In FLEUR MaX-R8.1, with LDA, the minimum direct gaps were calculated for 16 crystals that contain gallium, and the table reports the results. All calculations start from structures previously relaxed with PBEsol. Mean atomic masses in the table follow directly from the formulas and are not results of the calculations.

| crystal | minimum direct gap (eV) | mean atomic mass (u) |
|---|---|---|
| LaGaO3 (cubic perovskite) | 3.58 | 51.33 |
| YGa2InO6 (P-3m1) | 2.18 | 43.92 |
| Ga2AsP (Pmn2_1) | 0.76 | 61.34 |
| GaF3 (R-3c) | 4.88 | 31.68 |
| Al2GaN3 (P3m1) | 3.03 | 27.62 |
| Li2AlGaO4 (C2/m) | 5.01 | 21.82 |
| AlGaB2N4 (Amm2) | 3.14 | 21.79 |
| Sr2TaGaO6 (I4/m) | 4.08 | 52.19 |
| AlGaO3 (R-3) | 4.19 | 28.94 |
| Al3GaSb2As2 (Amm2) | 0.33 | 68.00 |
| AlGa5N6 (P3m1) | 2.18 | 38.30 |
| AlGa2InP4 (Amm2) | 1.22 | 50.64 |
| Ga2InP3 (I-4m2) | 1.02 | 57.86 |
| SrLi3GaTe4 (P-43m) | 0.72 | 76.51 |
| AlGa7P8 (P3m1) | 1.27 | 47.68 |
| Al2GaAs3 (P3m1) | 0.93 | 58.08 |

Among these crystals, Li2AlGaO4 has the largest minimum direct gap, at 5.01 eV, while Al3GaSb2As2 has the smallest, at 0.33 eV. In general, a larger minimum direct gap goes with a lower mean atomic mass in this table. With a minimum direct gap of 4.08 eV, Sr2TaGaO6 exceeds AlGa5N6 (2.18 eV) in this respect, yet the mean atomic mass of Sr2TaGaO6, 52.19 u, is higher than that of AlGa5N6, 38.30 u.

It remains open from calculations of this kind whether all these crystals can be made, since some exist only on paper.